14 crystals with the rock-salt structure. Columns: density and volume per atom. Values calculated with revPBE+D3(BJ), run in VASP. Mean atomic mass: taken from the formula, not computed.

<table>
<tr><th>crystal</th><th>density (g/cm³)</th><th>volume per atom (Å³)</th><th>mean atomic mass (u)</th></tr>
<tr><td>TaC</td><td>14.7</td><td>10.9</td><td>96.48</td></tr>
<tr><td>CdO</td><td>8.0</td><td>13.3</td><td>64.20</td></tr>
<tr><td>HgTe</td><td>10.1</td><td>27.1</td><td>164.09</td></tr>
<tr><td>RbCl</td><td>2.7</td><td>37.1</td><td>60.46</td></tr>
<tr><td>PbSe</td><td>8.3</td><td>28.5</td><td>143.09</td></tr>
<tr><td>BiTe</td><td>8.6</td><td>32.3</td><td>168.29</td></tr>
<tr><td>GaN</td><td>7.4</td><td>9.4</td><td>41.87</td></tr>
<tr><td>YSb</td><td>6.2</td><td>28.4</td><td>105.33</td></tr>
<tr><td>LiCl</td><td>2.3</td><td>15.6</td><td>21.20</td></tr>
<tr><td>PbTe</td><td>8.3</td><td>33.4</td><td>167.40</td></tr>
<tr><td>CdSe</td><td>7.1</td><td>22.4</td><td>95.69</td></tr>
<tr><td>KI</td><td>3.1</td><td>43.8</td><td>83.00</td></tr>
<tr><td>CdS</td><td>6.1</td><td>19.8</td><td>72.23</td></tr>
<tr><td>CaO</td><td>3.4</td><td>13.7</td><td>28.04</td></tr>
</table>

The highest density belongs to TaC (14.7 g/cm³) and the lowest to LiCl (2.3 g/cm³). In most rows a higher mean atomic mass goes with a higher density. KI vs GaN: the mean atomic mass of KI is higher (83.00 u vs 41.87 u), its density lower (3.1 g/cm³ vs 7.4 g/cm³). Contrary to the trend. For KI the mean atomic mass is higher than for GaN, yet KI has the lower density. Its atoms occupy 43.8 Å³ each, those of GaN 9.4 Å³. PbTe against TaC is a further case. The mean atomic mass of PbTe is higher (167.40 u against 96.48 u), while its density, at 8.3 g/cm³, is lower than the 14.7 g/cm³ found for TaC. The volume per atom of PbTe is 33.4 Å³, that of TaC is 10.9 Å³. This is why PbTe ends up less dense than TaC despite its heavier atoms. CdO 8.0 g/cm³, CdS 6.1 g/cm³, CdSe 7.1 g/cm³. No steady trend in density down the group. The mean atomic mass of TaC (96.48 u) is close to that of CdSe (95.69 u), but their density values are 14.7 g/cm³ and 7.1 g/cm³.